For 18 crystals that contain indium, we calculated the volume per atom and Fermi velocity with PBE in CP2K, and the results are gathered in the table below.

| crystal | structure | volume per atom (Å³) | mean Fermi velocity (×10⁵ m/s) |
|---|---|---|---|
| InPb | CsCl type | 30.4 | 12.8 |
| ZnIn | WC type | 22.5 | 12.7 |
| InCd | WC type | 26.0 | 12.6 |
| LiIn | CsCl type | 19.8 | 12.2 |
| AlInPd | half-Heusler | 20.3 | 11.2 |
| Li2InPt | F-43m | 16.3 | 8.6 |
| AgInTe2 | P4/mmm | 28.0 | 7.4 |
| InNi2Sn | Heusler | 16.2 | 7.4 |
| SrInP | P-6m2 | 27.8 | 5.5 |
| In3Rh | Cu3Au type | 20.9 | 4.8 |
| GaInSbN | R3m | 22.8 | 4.3 |
| InN | WC type | 13.8 | 4.0 |
| InAuTe2 | R3m | 35.1 | 4.0 |
| InS | wurtzite | 29.1 | 3.8 |
| InRu | CsCl type | 17.1 | 3.7 |
| InIr | CsCl type | 17.4 | 3.2 |
| InAuSe2 | P3m1 | 29.5 | 3.1 |
| NaInPCl | P-6m2 | 31.4 | 1.9 |

The highest Fermi velocity in the table belongs to InPb (12.8 ×10⁵ m/s). The lowest Fermi velocity belongs to NaInPCl (1.9 ×10⁵ m/s). We find no clear connection between the Fermi velocity and the volume per atom in these crystals.

We should remember that volumes from PBE tend to be slightly too large, which makes the densities slightly too low.